This table holds calculated density and formation energy for 13 crystals of two elements. The method is r2SCAN, and the program is VASP. The mean atomic mass is not a calculated result. It follows from the formula.

```
crystal   structure  density (g/cm³)  formation energy (eV/atom)  mean atomic mass (u)
AsO2       P4_2/mnm            5.444                     −0.9164                    36
Ti2O      CdI2 type            5.090                     −2.0097                    37
SrSi2          R-3m            3.293                     −0.4032                    48
Mg3Sb    Cu3Au type            3.616                     −0.1848                    49
PbO2         rutile            9.335                     −1.0009                    80
CoAg           R-3m            9.637                      0.4053                    83
PdSe      NiAs type            8.355                     −0.3015                    93
FePd3        P4/mmm           10.832                     −0.1442                    94
WMo5           C2/m           11.667                     −0.0019                   111
WAs2           Pa-3            9.356                      0.5685                   111
PtMo3    Cu3Au type           12.998                     −0.0828                   121
Al3Au5         Cmmm           13.476                     −0.2461                   133
AuSb4          Ccce            8.236                      0.1557                   137
```

The density is mostly higher where the mean atomic mass is higher. AuSb4 and FePd3 break the pattern. The mean atomic mass of AuSb4 is higher (137 u against 94 u), but its density is lower (8.236 g/cm³ against 10.832 g/cm³).

Density is mean atomic mass over volume per atom. For AuSb4 the heavier atoms are outweighed by a larger volume per atom (27.58 Å³ against 14.38 Å³ for FePd3), so AuSb4 is the less dense of the two. Density ranges from 3.293 g/cm³ for SrSi2 to 13.476 g/cm³ for Al3Au5.